**The volume per atom, band gap and density of crystals that contain hydrogen**

The following table presents calculated values of the volume per atom, band gap and density for 9 crystals that contain hydrogen. The calculations were performed in SIESTA 5.4.2 with vdW-DF-cx. Unlike the other columns, the mean atomic mass is not calculated but is determined by the formula alone.

```
crystal   structure  volume per atom (Å³)  band gap (eV)  mean atomic mass (u)  density (g/cm³)
LiH       rock salt                  8.32          3.139                     4            0.793
MgH2           Pbcn                 10.17          3.701                     9            1.432
Sc2H2C        I-4m2                 16.85          0.870                    21            2.049
CaH2O2        P-3m1                 10.58          4.247                    15            2.325
ScCuH2F2        R3m                 11.71          0.000                    25            3.509
La2H2C        I-4m2                 25.29          0.000                    58            3.832
BaAlSiH        P3m1                 20.74          0.621                    48            3.871
VH2        fluorite                  6.08          0.000                    18            4.820
BaGa2H2       P-3m1                 17.11          0.000                    56            5.410
```

The volume per atom ranges from 6.08 Å³ for VH2 to 25.29 Å³ for La2H2C. In most cases, a larger volume per atom is accompanied by a higher mean atomic mass. MgH2 departs from this tendency: its volume per atom is larger than that of VH2 (10.17 Å³ against 6.08 Å³), yet its mean atomic mass is lower (9 u against 18 u).